### Films with (11-20) faces that contain ruthenium: work function, density of states near the Fermi level and surface energy

This screening covers 9 films with (11-20) faces that contain ruthenium. For each crystal, the work function, density of states near the Fermi level and surface energy were computed at the PBE level using VASP.

\begin{tabular}{lrrrrr}
\hline
crystal & crystal structure & film & work function (eV) & DOS within 0.2 eV of the Fermi level (states/eV per atom) & surface energy (J/m²) \\
\hline
RhRu(11-20) & R-3m & 6.7 Å & 4.4 & 1.59 & 2.636 \\
Ni2Ru2SiGe(11-20) & P3m1 & 6.2 Å & 4.8 & 0.98 & 1.568 \\
NiRu(11-20) & R-3m & 7.9 Å & 4.5 & 1.87 & 2.511 \\
MgRuN2(11-20) & R3m & 4.9 Å & 4.0 & 0.79 & 0.711 \\
RuBiO3(11-20) & R3c & 5.8 Å & 4.3 & 0.67 & 0.681 \\
Ru(11-20) & hcp & 4.1 Å & 4.4 & 1.48 & 3.128 \\
AgRu(11-20) & WC type & 8.1 Å & 4.3 & 1.06 & 1.139 \\
RuMo(11-20) & R-3m & 5.5 Å & 4.3 & 1.33 & 2.518 \\
Al4CuRu(11-20) & R-3m & 6.2 Å & 4.3 & 0.65 & 1.336 \\
\hline
\end{tabular}

The density of states near the Fermi level generally increases with the surface energy. This holds for most, though not necessarily all, of the crystals. Compare Ru(11-20) with NiRu(11-20). The surface energy is 3.128 J/m² for Ru(11-20) and 2.511 J/m² for NiRu(11-20). The density of states near the Fermi level, however, is 1.48 states/eV per atom for Ru(11-20) and 1.87 states/eV per atom for NiRu(11-20), so that of Ru(11-20) is lower. In surface energy, NiRu(11-20) and RuMo(11-20) are almost the same, with 2.511 J/m² and 2.518 J/m². In density of states near the Fermi level, they differ markedly, with 1.87 states/eV per atom and 1.33 states/eV per atom. Of all crystals listed, NiRu(11-20) has the highest density of states near the Fermi level (1.87 states/eV per atom). Al4CuRu(11-20) has the lowest density of states near the Fermi level (0.65 states/eV per atom).